Lattice parameter a and Drude plasma energy for a set of crystals of space group Amm2 that contain nitrogen

Listed below are the lattice parameter a and Drude plasma energy of 12 crystals of space group Amm2 that contain nitrogen. None of the values is taken from experiment: each was calculated with PBEsol, with VASP used for the runs.

```
crystal   a (Å)  Drude plasma energy (eV)
VW2CN2     2.78                       4.4
NbW2CN2    2.83                       4.3
TaW2CN2    2.85                       4.3
HfTi3N2    3.07                       3.8
TaNb2CN2   2.85                       3.7
ZrTi3N2    3.08                       3.7
Nb3CN2     2.90                       3.5
Nb2VCN2    2.78                       3.3
TaNbRuN3   2.84                       3.3
TiTaNbN3   2.81                       3.3
Ti3SiN2    2.95                       3.0
Nb2WCN2    2.84                       1.7
```

- The Drude plasma energy ranges from 1.7 eV for Nb2WCN2 to 4.4 eV for VW2CN2.
- When the lattice parameter a is compared with the Drude plasma energy, no consistent pattern is found for these crystals.
- Although the lattice parameter a is almost equal for TaW2CN2 (2.85 Å) and Nb2WCN2 (2.84 Å), a clear difference in Drude plasma energy is found, 4.3 eV compared with 1.7 eV.